This table gathers the change in volume per atom and distance to the site's neighbours of 13 point defects in crystals that contain sulfur, all computed at the SevenNet-0 level with SevenNet.

| crystal | crystal structure | defect | change in volume (%) | mean distance to neighbours (Å) |
|---|---|---|---|---|
| CdS2 | Pa-3 | 12.5% Cl | 3.200 | 2.70 |
| BaZrS3 | Pnma | 12.5% Bi | 1.948 | 2.74 |
| ScS | rock salt | 12.5% Se | 1.923 | 2.72 |
| FeCu2GeS4 | I-42m | Sb-doped, cell of 32 atoms | 1.871 | 2.55 |
| HgS | zinc blende | Cl-doped, cell of 32 atoms | 1.429 | 2.95 |
| Cu2GeS3 | Imm2 | Se-doped, cell of 30 atoms | 1.109 | 2.41 |
| Zn3Cd3Se2S4 | P3m1 | Ag-doped, cell of 36 atoms | 0.962 | 2.59 |
| ScAlGaInS6 | R3 | Zn-doped, cell of 40 atoms | -0.091 | 2.50 |
| NaCrS2 | R-3m | 25% P | -0.337 | 2.39 |
| Mg3Se2S | P-3m1 | 8.33% Al | -0.921 | 2.64 |
| Cd3Ni3S4 | Pm | 25% P | -0.980 | 2.11 |
| In2CuS4 | spinel | Mn-doped, cell of 28 atoms | -2.849 | 2.37 |
| MnSO4 | Cmcm | 12.5% N | -3.667 | 1.58 |

Broadly speaking, change in volume per atom and distance to the site's neighbours increase together in this table. One departure from the rule concerns Se-doped Cu2GeS3 and Mg3Se2S with 8.33% Al. Although Se-doped Cu2GeS3 has the larger change in volume per atom (1.109 %, compared with -0.921 %), its distance to the site's neighbours of 2.41 Å is smaller than the 2.64 Å of Mg3Se2S with 8.33% Al.